Table: ionisation energy, electron affinity and mean nearest-neighbour distance for films with (010) faces

I calculated the ionisation energy, electron affinity and mean nearest-neighbour distance of 10 films with (010) faces with r2SCAN in VASP 6.6.1. The results are in the table.

| crystal | crystal structure | film | ionisation energy (eV) | electron affinity (eV) | mean nearest-neighbour distance (Å) |
|---|---|---|---|---|---|
| CaCl2(010) | Pnnm | 16.0 Å | 8.1 | 2.27 | 2.71 |
| CdBiS2Br(010) | C2/m | 6.0 Å | 5.9 | 4.55 | 2.61 |
| AlIn2SbP2(010) | Imm2 | 6.4 Å | 4.8 | 4.71 | 2.53 |
| TaNbP2(010) | Pc | 9.4 Å | 4.0 | 3.99 | 2.47 |
| TaNbAsP(010) | Imm2 | 3.4 Å | 5.0 | 4.87 | 2.44 |
| MgZn2CdS4(010) | Cm | 3.9 Å | 6.6 | 3.13 | 2.29 |
| CsO(010) | Immm | 12.7 Å | 2.4 | 0.73 | 2.21 |
| CaAl2O4(010) | P2_1/m | 5.7 Å | 5.6 | 1.20 | 1.93 |
| Li2TiO3(010) | C2/c | 8.6 Å | 6.7 | 4.09 | 1.90 |
| AlB3P2N2(010) | Cm | 4.6 Å | 5.5 | 4.80 | 1.65 |

Of the crystals in the table, CaCl2(010) has the largest mean nearest-neighbour distance, 2.71 Å, and AlB3P2N2(010) the smallest mean nearest-neighbour distance, 1.65 Å. For this set, the mean nearest-neighbour distance and the ionisation energy appear unrelated.